The table lists the volume per atom and maximum atomic spin moment of 12 crystals of space group R3, calculated with PBE in VASP.

```
crystal      volume per atom (Å³)  max. spin moment of an atom (μB)
Al3FeO6                      9.18                              4.00
Ti2ZnNiO6                   10.45                              1.53
ScNi2RuO6                   10.54                              1.31
AlFe2BiO6                   11.27                              3.73
Cr3FeSi4                    11.90                              0.85
HfMn2SnO6                   12.12                              4.39
SrCrFeAsO6                  12.65                              3.67
GaNi3Cu6Pd4                 13.02                              0.00
Ga7Ni3Pd4                   14.14                              0.00
Ga4Fe3Pd7                   14.76                              3.04
LaFeBi2O6                   15.48                              3.94
CsNiP3O9                    16.49                              1.67
```

Of all entries, CsNiP3O9 has the largest volume per atom (16.49 Å³). The smallest belongs to Al3FeO6 (9.18 Å³). Sorting by volume per atom gives no clear ordering of the maximum atomic spin moment. With a volume per atom of 11.90 Å³ for Cr3FeSi4 and 12.12 Å³ for HfMn2SnO6, the two are almost equal in volume per atom. Their maximum atomic spin moment, at 0.85 μB and 4.39 μB, is not.

The calculations do not address whether these crystals can all be made. Some have not been made.